## Calculated formation energy and mean nearest-neighbour distance for crystals that contain niobium

For 8 crystals that contain niobium, formation energy and mean nearest-neighbour distance were calculated with PBEsol, using VASP 6.6.1. The table gives the results. The mean atomic mass is not a calculated result. It follows from the formula.

| crystal | formation energy (eV/atom) | mean nearest-neighbour distance (Å) | mean atomic mass (u) |
|---|---|---|---|
| Sc2TaNbO8 (C2) | -3.21 | 1.937 | 40.98 |
| Nb2GeO6 (R3) | -2.40 | 1.904 | 39.38 |
| Nb4BP2N (P-6m2) | -0.99 | 2.306 | 57.30 |
| Ta4Nb3C7 (R-3m) | -0.66 | 2.217 | 77.61 |
| NbCrSi (P-62m) | -0.56 | 2.458 | 57.66 |
| HfNb3Si4 (Pmmn) | -0.45 | 2.595 | 71.19 |
| NbAu2 (I4/mmm) | -0.08 | 2.814 | 162.28 |
| NbSi5Ge3C3 (P3m1) | 0.14 | 2.152 | 40.60 |

- Sorting by mean atomic mass brings out a trend. A higher mean atomic mass generally means a larger mean nearest-neighbour distance.
- Against the trend, Ta4Nb3C7 has a higher mean atomic mass than NbCrSi, 77.61 u against 57.66 u, and a mean nearest-neighbour distance that is smaller, 2.217 Å against 2.458 Å.
- The mean nearest-neighbour distance ranges from 1.904 Å for Nb2GeO6 to 2.814 Å for NbAu2.